Minimum optical phonon frequency and lattice parameter a of crystals of space group C222_1

The table below gives the minimum optical phonon frequency and lattice parameter a of 6 crystals of space group C222_1. I calculated all values with PET-OMAD-S in UPET 0.3.1.

<table>
<tr><th>crystal</th><th>min. optical phonon at Γ (cm⁻¹)</th><th>a (Å)</th></tr>
<tr><td>CO2</td><td>-126</td><td>3.90</td></tr>
<tr><td>SnO2</td><td>-88</td><td>5.65</td></tr>
<tr><td>GeO2</td><td>-62</td><td>5.03</td></tr>
<tr><td>TiO2</td><td>17</td><td>5.89</td></tr>
<tr><td>SiO2</td><td>43</td><td>5.00</td></tr>
<tr><td>Si3GeC2</td><td>150</td><td>4.78</td></tr>
</table>

The minimum optical phonon frequency is highest for Si3GeC2 and lowest for CO2, with values of 150 cm⁻¹ and -126 cm⁻¹. No clear trend links the minimum optical phonon frequencies in the table to the lattice parameters a. Negative entries in this table of phonon frequencies denote imaginary frequencies, and they show that the structure is not stable as given.